Calculated Poisson's ratio, Young's modulus, density and Debye temperature of crystals that contain iron

Each of the 14 crystals that contain iron in this table comes with its Poisson's ratio, Young's modulus, density and Debye temperature, as calculated with MACE-MPA-0 in MACE.

```
crystal      structure  Poisson's ratio  Young's modulus (GPa)  density (g/cm³)  elastic Debye temperature (K)
Ga2Fe3Mo3         R-3m            0.372                    145            9.099                         339.76
FeNi2Pt2          R-3m            0.363                    178           13.953                         305.43
Fe5Cu3          I4/mmm            0.338                    153            8.160                         387.42
FeCo2Pt           Pmmm            0.328                    195           12.152                         352.87
FeCoNi4Pt6      I4/mmm            0.323                    227           15.506                         328.70
Zr6FeTeS           P-6            0.319                    133            7.084                         328.40
Fe5Pt2Os          Cmmm            0.316                    212           13.461                         344.35
NaNb2FeO6       P4/mmm            0.314                    203            4.632                         579.77
Al2InFe3Co6       Immm            0.309                    232            7.813                         486.83
Fe2Co3Ni2Pd       Pmm2            0.297                    222            8.914                         450.65
Fe6Co5Ni          Pmmm            0.294                    248            8.156                         502.39
FeCoNi6         P4/mmm            0.289                    272            8.754                         517.64
Li4FeCuO4         P2/m            0.265                    107            3.494                         535.00
ZrFe6Si3Ge3       P3m1            0.250                    228            7.128                         502.14
```

Look down the table and a trend appears: crystals whose Debye temperature is higher usually have a density that is lower. Not every crystal fits. Fe2Co3Ni2Pd has a Debye temperature of 450.65 K and Zr6FeTeS one of 328.40 K, so the Debye temperature of Fe2Co3Ni2Pd is higher. Yet the density of Fe2Co3Ni2Pd is higher: 8.914 g/cm³ against 7.084 g/cm³.